Calculated maximum atomic spin moment and maximum gap near the Fermi level of 9 oxygen vacancies are collected in the table. All values were obtained with HSE06 in VASP. The geometries entering these calculations had been relaxed with PBEsol.

```
crystal,crystal structure,defect,max. spin moment of an atom (μB),max. gap near the Fermi level (eV)
NbPO5,P4/nmm,"O vacancy (next to 1 Nb), cell of 27 atoms",1.269,3.368
Ba2ZrTiO6,P4mm,"O vacancy (next to 2 Zr), cell of 29 atoms",0.002,3.353
HfTi3O8,Cmmm,"O vacancy (site 3 of 3), cell of 23 atoms",0.336,3.169
BaTiO3,Amm2,"O vacancy (next to 1 Ti), cell of 29 atoms",0.291,2.688
MgNiO3,R-3,"O vacancy, cell of 39 atoms",0.820,2.308
V2NiTe2O10,P-1,"O vacancy (next to 1 Te and 2 V), cell of 29 atoms",1.707,1.933
MnH2O2,–,"O vacancy, sheet, cell of 34 atoms",4.598,1.748
Cr3AlCl4O4,–,"O vacancy (next to 4 Cr), sheet, cell of 23 atoms",2.951,1.702
AlCuMo2O8,P2,"O vacancy (site 2 of 4), cell of 23 atoms",1.447,0.466
```

Values of the maximum atomic spin moment lie between 0.002 μB, for the O vacancy in Ba2ZrTiO6, and 4.598 μB, for the O vacancy in MnH2O2. Where the maximum atomic spin moment is larger, the maximum gap near the Fermi level is usually smaller. Compared with the O vacancy in BaTiO3, the O vacancy in NbPO5 has a larger maximum atomic spin moment (1.269 μB against 0.291 μB) but a larger maximum gap near the Fermi level (3.368 eV against 2.688 eV), contrary to the trend.